The table below holds 9 crystals of two elements. Its columns give the elastic constant C12 and formation energy. The values come from calculations with PBEsol in VASP 6.6.1. The mean atomic mass follows from the formula, not from the calculations.

```
crystal     structure  C12 (GPa)  formation energy (eV/atom)  mean atomic mass (u)
CaPd2     cubic Laves         87                       -0.68                 84.31
ZnSe      zinc blende         53                       -0.67                 72.18
FeSi2          P4/mmm         84                       -0.51                 37.34
Al2Ni    antifluorite         81                       -0.44                 37.55
TiGa3          I4/mmm         91                       -0.44                 64.26
Li3In           Fm-3m         22                       -0.26                 33.91
NbAl         I4_1/amd        163                       -0.24                 59.94
SrMg2        P6_3/mmc         16                       -0.11                 45.41
ScC2           P6/mmm        137                        0.29                 22.99
```

For these crystals, the formation energy and the elastic constant C12 appear unrelated.